# Change in volume per atom and density of states near the Fermi level across point defects in crystals that contain silicon

Listed are 14 point defects in crystals that contain silicon with their change in volume per atom and density of states near the Fermi level, as calculated with r2SCAN in VASP.

| crystal | crystal structure | defect | change in volume (%) | DOS within 0.4 eV of the Fermi level (states/eV per atom) |
|---|---|---|---|---|
| NiPdSi | P-62m | 11.1% Ge | 0.9 | 0.27 |
| ReSi | P2_13 | Cd-doped, cell of 32 atoms | 1.3 | 0.56 |
| Pt3SiGe | Cmcm | Sb-doped, cell of 30 atoms | 1.8 | 0.31 |
| Zr2HfTiSi4 | Pm | 25% Ta | −2.2 | 0.33 |
| BaPtSi3 | I4mm | K-doped, cell of 25 atoms | −1.1 | 0.31 |
| TaSi2 | P6_422 | Hf-doped, cell of 27 atoms | 1.0 | 0.27 |
| Ti5NiPd2Si8 | Pm | 10% Ta | 0.3 | 0.43 |
| NbSiC2 | P3m1 | Sb-doped, cell of 36 atoms | 2.2 | 0.34 |
| Pt4Si3Ge | P2_1/m | 12.5% Ag | 1.6 | 0.28 |
| SiGe5Sn2 | R3m | 25% Bi | 2.9 | 0.20 |
| TaSi4C5 | P3m1 | Bi-doped, cell of 40 atoms | 1.8 | 0.16 |
| Ti3TaSi4 | Pmmm | W-doped, cell of 32 atoms | 0.2 | 0.52 |
| Si7Ge3Sn2 | P3m1 | 4.76% P | −0.3 | 0.13 |
| NbSi2 | P6_422 | Mo-doped, cell of 27 atoms | −1.0 | 0.30 |

The largest change in volume per atom is found for SiGe5Sn2 with 25% Bi and the smallest change in volume per atom for Zr2HfTiSi4 with 25% Ta, at 2.9 % and −2.2 %. The density of states near the Fermi level varies without clear regard to the change in volume per atom. The 3 crystals that contain titanium have a mean change in volume per atom of −0.6 %, the others one of 1.0 %.